Crystals that contain tantalum: calculated density, bulk modulus and mean nearest-neighbour distance

For this exercise we take 7 crystals that contain tantalum and tabulate their density, bulk modulus and mean nearest-neighbour distance, values that were calculated with LDA using the unnamed code.

\begin{tabular}{lrrrr}
\hline
crystal & structure & density (g/cm³) & bulk modulus (GPa) & mean nearest-neighbour distance (Å) \\
\hline
Cs2RbTaO8 & I-42m & 5.49 & 39.9 & 1.85 \\
Na2Li2Ta3NbO12 & R3 & 6.74 & 128.5 & 1.96 \\
TaO2 & Pa-3 & 11.36 & 304.4 & 2.04 \\
TaP & P-62m & 10.23 & 177.4 & 2.40 \\
Ta2AsP & Imm2 & 12.20 & 213.0 & 2.52 \\
TaPbS2 & P6\_3/mmc & 9.04 & 88.0 & 2.55 \\
TaPt3 & Cu3Au type & 21.00 & 306.3 & 2.78 \\
\hline
\end{tabular}

Of all the crystals in the table, TaPt3 has the highest density, 21.00 g/cm³, and Cs2RbTaO8 the lowest, 5.49 g/cm³. The bulk modulus and the density tend to rise together: where the bulk modulus is higher, the density is usually higher too. One exception is Na2Li2Ta3NbO12 compared with TaPbS2. Its bulk modulus of 128.5 GPa exceeds the 88.0 GPa of TaPbS2, while its density of 6.74 g/cm³ is lower than the 9.04 g/cm³ of TaPbS2. Compare TaO2 and TaPt3. Their bulk modulus is almost equal (304.4 GPa and 306.3 GPa), while the density is 11.36 g/cm³ for the first and 21.00 g/cm³ for the second.